The table below lists the minimum direct gap and effective hole mass of 20 crystals of four elements, calculated with rev-vdW-DF2 in CP2K. All structures had first been relaxed with a separate method, PBEsol. Unlike the other columns, the mean atomic mass comes from the chemical formula, not from the calculations.

| crystal | structure | mean atomic mass (u) | minimum direct gap (eV) | hole mass (mₑ) |
|---|---|---|---|---|
| YSc2Al2N5 | Immm | 30.28 | 0.800 | 0.400 |
| NaLiNb2O6 | R3 | 31.17 | 3.221 | 2.661 |
| YScAlN3 | P3m1 | 33.81 | 2.566 | 1.969 |
| Sc2InBN4 | P2/m | 33.95 | 1.210 | 0.648 |
| MgHfAl2O6 | P4/mmm | 35.28 | 2.891 | 1.796 |
| CaHfAl2O6 | P4/mmm | 36.85 | 2.965 | 0.817 |
| YScNb2O8 | P2 | 37.31 | 3.498 | 2.296 |
| YSc2Ga2N5 | Immm | 38.83 | 0.947 | 0.410 |
| YSc2InN4 | P2/m | 43.71 | 0.768 | 0.402 |
| BaHfAl2O6 | P4/mmm | 46.58 | 2.558 | 2.043 |
| Li2CdSnS4 | Pmn2_1 | 46.66 | 2.007 | 0.757 |
| Ba2ScNbO6 | Pmm2 | 50.85 | 1.385 | 1.695 |
| LuAlGa2S6 | R3 | 53.38 | 1.303 | 0.896 |
| Cu8SeSO2 | F-43m | 54.28 | 1.155 | 0.383 |
| Mg2Cd3SeS4 | Imm2 | 59.31 | 0.843 | 0.463 |
| AlGaIn3P5 | Imm2 | 59.60 | 1.079 | 0.189 |
| Zn3CdHgS5 | R3m | 66.94 | 0.717 | 0.332 |
| MgScSe2I | I-4m2 | 70.82 | 1.647 | 1.206 |
| MgPb3Te2Se2 | R3m | 132.38 | 0.474 | 0.137 |
| CdPb3Te2Se2 | R3m | 143.39 | 0.507 | 0.237 |

NaLiNb2O6 has the largest effective hole mass, 2.661 mₑ, and MgPb3Te2Se2 the smallest, 0.137 mₑ. Crystals with a larger minimum direct gap mostly have a larger effective hole mass as well. An exception is AlGaIn3P5: its minimum direct gap is larger than that of YSc2InN4 (1.079 eV against 0.768 eV), yet its effective hole mass is smaller (0.189 mₑ against 0.402 mₑ). Averaged over the 3 crystals that contain niobium, the effective hole mass is 2.217 mₑ. The remaining crystals average 0.770 mₑ.